## Table of effective hole mass and band gap for crystals that contain chlorine

All values in the table were calculated with PBEsol+D3 using GPAW. They cover the effective hole mass and band gap of 7 crystals that contain chlorine.

```
crystal	hole mass (mₑ)	band gap (eV)
AgCl (rock salt)	0.6	0.70
CsZnCl3 (cubic perovskite)	1.2	1.43
LiS2ClO2 (Imm2)	1.3	1.88
LiSe2ClO2 (Imm2)	1.0	0.67
CsSrCl3 (cubic perovskite)	2.0	5.04
AlGaCl6 (C2)	1.5	3.61
BaClF (P4/nmm)	1.4	5.20
```

The largest effective hole mass belongs to CsSrCl3 and the smallest effective hole mass to AgCl. Where the band gap is larger, the effective hole mass is usually larger too. Compare AgCl and LiSe2ClO2: band gap 0.70 eV and 0.67 eV, effective hole mass 0.6 mₑ and 1.0 mₑ. Despite the larger band gap, AgCl has the smaller effective hole mass.